## Calculated substitution energy and density of states near the Fermi level of point defects in crystals that contain boron

Here we report calculated substitution energy and density of states near the Fermi level for 9 point defects in crystals that contain boron. All values come from r2SCAN calculations run in GPAW.

| crystal | crystal structure | defect | substitution energy (eV) | DOS within 0.4 eV of the Fermi level (states/eV per atom) |
|---|---|---|---|---|
| MoB | Cmcm | W-doped, cell of 28 atoms | 0.2 | 0.41 |
| YB6 | Pm-3m | Lu-doped, cell of 56 atoms | 0.9 | 0.12 |
| TaB2 | P6/mmm | V-doped, cell of 24 atoms | −0.2 | 0.31 |
| Nb3B2 | P4/mbm | P-doped, cell of 30 atoms | −0.6 | 0.28 |
| YB2 | P6/mmm | Zr-doped, cell of 24 atoms | −1.0 | 0.27 |
| KB6 | Pm-3m | S-doped, cell of 28 atoms | −1.3 | 0.11 |
| B3PN2 | P3m1 | Ge-doped, cell of 24 atoms | 2.4 | 0.06 |
| WB2 | P6_3/mmc | P-doped, cell of 48 atoms | 4.8 | 0.28 |
| HfB2 | P6/mmm | V-doped, cell of 24 atoms | 1.6 | 0.16 |

The density of states near the Fermi level is highest for W-doped MoB (0.41 states/eV per atom) and lowest for Ge-doped B3PN2 (0.06 states/eV per atom). Knowing the substitution energy of a crystal in this set says little about its density of states near the Fermi level.

The energies below are for neutral defects, where atoms are exchanged with the pure elements.